### A table of density and lattice parameter a for crystals of space group P3m1 that contain sulfur

Here are the density and lattice parameter a I calculated for 10 crystals of space group P3m1 that contain sulfur, using vdW-DF-cx as implemented in VASP. The mean atomic mass in the table is not a result of the calculations but follows directly from the formula.

| crystal | density (g/cm³) | mean atomic mass (u) | a (Å) |
|---|---|---|---|
| Mo2SeS3 | 5.6 | 61.18 | 3.18 |
| TiSeS | 4.5 | 52.97 | 3.42 |
| Zr2SeS3 | 4.4 | 59.60 | 3.57 |
| HfSeS | 7.0 | 96.51 | 3.65 |
| SnSeS | 5.3 | 76.58 | 3.75 |
| Al4TeSe2S | 3.5 | 53.19 | 3.78 |
| Ga4TeSe2S | 5.0 | 74.56 | 3.80 |
| SnTeS | 5.9 | 92.79 | 3.87 |
| ZnPbS2 | 5.5 | 84.17 | 3.88 |
| In4Te2SeS | 5.5 | 103.19 | 4.14 |

The density follows the mean atomic mass fairly well, in the sense that crystals whose mean atomic mass is higher mostly have a higher density too. An example that does not follow the pattern is SnSeS, whose mean atomic mass of 76.58 u exceeds the 61.18 u of Mo2SeS3, while the density of SnSeS (5.3 g/cm³) is lower than that of Mo2SeS3 (5.6 g/cm³). Density is the mean atomic mass divided by the volume per atom, so the heavier atoms of SnSeS are outweighed by the room they take up, 24.153 Å³ per atom against 18.155 Å³ for Mo2SeS3. That is why SnSeS ends up the less dense of the two.